Using RPA@r2SCAN in VASP, we calculated the formation energies of 9 crystals of two elements, which the table below summarizes. The calculations start from structures previously relaxed with r2SCAN. The mean atomic mass follows from the formula alone and does not depend on the calculations.

<table>
<tr><th>crystal</th><th>mean atomic mass (u)</th><th>formation energy (eV/atom)</th></tr>
<tr><td>CN (Pnnm)</td><td>13</td><td>0.448</td></tr>
<tr><td>Ca2C (antifluorite)</td><td>31</td><td>0.274</td></tr>
<tr><td>AlNi2 (I4/mmm)</td><td>48</td><td>-0.396</td></tr>
<tr><td>TiCu2 (P6/mmm)</td><td>58</td><td>-0.068</td></tr>
<tr><td>WB2 (P6/mmm)</td><td>68</td><td>-0.058</td></tr>
<tr><td>GaSb (zinc blende)</td><td>96</td><td>-0.232</td></tr>
<tr><td>TaC (zinc blende)</td><td>96</td><td>-0.103</td></tr>
<tr><td>TaRu3 (Cu3Au type)</td><td>121</td><td>-0.199</td></tr>
<tr><td>NbPt2 (I4/mmm)</td><td>161</td><td>-0.730</td></tr>
</table>

The formation energy is highest for CN (0.448 eV/atom) and lowest for NbPt2 (-0.730 eV/atom). Crystals with a higher mean atomic mass tend to have a lower formation energy. Compared with AlNi2, TaC has a higher mean atomic mass (96 u against 48 u) but a higher formation energy (-0.103 eV/atom against -0.396 eV/atom), contrary to the trend. The 3 crystals that contain carbon have a mean formation energy of 0.206 eV/atom, compared with -0.281 eV/atom for the others.